The table summarizes the defect formation energy and maximum shift of a host atom computed for 13 point defects in crystals that contain tin, using the PET-OMat-S method as implemented in UPET 0.3.1.

| crystal | crystal structure | defect | defect formation energy (eV) | max. shift of a host atom (Å) |
|---|---|---|---|---|
| Ti2SnB | P6_3/mmc | B vacancy, cell of 31 atoms | 2.22 | 0.05 |
| Li2AgSn | Heusler | Sn-on-Ag antisite, cell of 32 atoms | 0.08 | 0.08 |
| Ni3Sn | P6_3/mmc | Ni-on-Sn antisite, cell of 24 atoms | 0.74 | 0.08 |
| PtSnSeS3 | Ima2 | Sn interstitial, cell of 25 atoms | 0.35 | 0.09 |
| Si3Ge4Sn | P-43m | Si interstitial, cell of 33 atoms | 3.16 | 0.12 |
| ZrSi2Ge2SnN8 | Pm | Si-on-Ge antisite (site 2 of 2), cell of 28 atoms | -2.22 | 0.12 |
| Si5Sn | P31m | Si-on-Sn antisite, cell of 36 atoms | 0.18 | 0.19 |
| Si5Ge3Sn2 | Cm | Si-on-Sn antisite (next to 2 Ge and 2 Si), cell of 30 atoms | -0.16 | 0.19 |
| Si5Sn3 | P1 | Si-on-Sn antisite (next to 1 Si and 3 Sn), cell of 32 atoms | 0.15 | 0.20 |
| Ti5Sn3 | P6_3/mcm | Ti vacancy (15-fold site), cell of 31 atoms | 1.12 | 0.32 |
| Li7Sn2 | Cmmm | Sn vacancy (next to 14 Li), cell of 35 atoms | 0.72 | 0.35 |
| SiGe6Sn5 | P31m | Sn vacancy (site 2 of 2), cell of 35 atoms | 1.89 | 2.44 |
| Si2Sn3 | Cm | Sn vacancy (site 1 of 6), cell of 29 atoms | 2.36 | 2.58 |

The upper end of the defect formation energy range is occupied by the Si interstitial in Si3Ge4Sn (3.16 eV) and the lower end by the Si-on-Ge antisite in ZrSi2Ge2SnN8 (-2.22 eV). No clear relation between defect formation energy and maximum shift of a host atom is apparent in this set. Only neutral defects are included, and the pure elements are taken as the reservoir for exchanged atoms.